Volume per atom, density and minimum direct gap of crystals that contain niobium

I ran PBEsol calculations in VASP for 10 crystals that contain niobium and collected their volume per atom, density and minimum direct gap in the table below.

| crystal | structure | volume per atom (Å³) | density (g/cm³) | minimum direct gap (eV) |
|---|---|---|---|---|
| LuNbPb2O6 | P4/mmm | 14.1 | 9.14 | 0.5 |
| Sr3ScNbO7 | I4mm | 14.0 | 5.06 | 0.6 |
| LiNbS3 | Amm2 | 22.7 | 2.87 | 0.9 |
| NbPb2SbO6 | Pmm2 | 16.3 | 7.39 | 1.1 |
| Cs2NbCuSe4 | Fddd | 32.6 | 4.70 | 2.0 |
| ScNbPb2O6 | Fm-3m | 13.3 | 8.10 | 2.5 |
| YNbGe2O8 | I-4 | 10.5 | 5.98 | 3.0 |
| Y3NbO7 | Cmcm | 12.8 | 5.56 | 3.0 |
| NbGaO4 | P2/c | 10.6 | 5.92 | 3.2 |
| MgNb2O6 | P2_1/c | 11.3 | 5.01 | 3.3 |

Of all entries, MgNb2O6 shows the largest minimum direct gap (3.3 eV), while LuNbPb2O6 shows the smallest minimum direct gap (0.5 eV). I see a tendency for the minimum direct gap to run against the volume per atom: where the volume per atom is larger, the minimum direct gap is mostly smaller. Not every crystal fits. Compared with LuNbPb2O6, Cs2NbCuSe4 has a larger volume per atom (32.6 Å³ versus 14.1 Å³) but a larger minimum direct gap (2.0 eV versus 0.5 eV).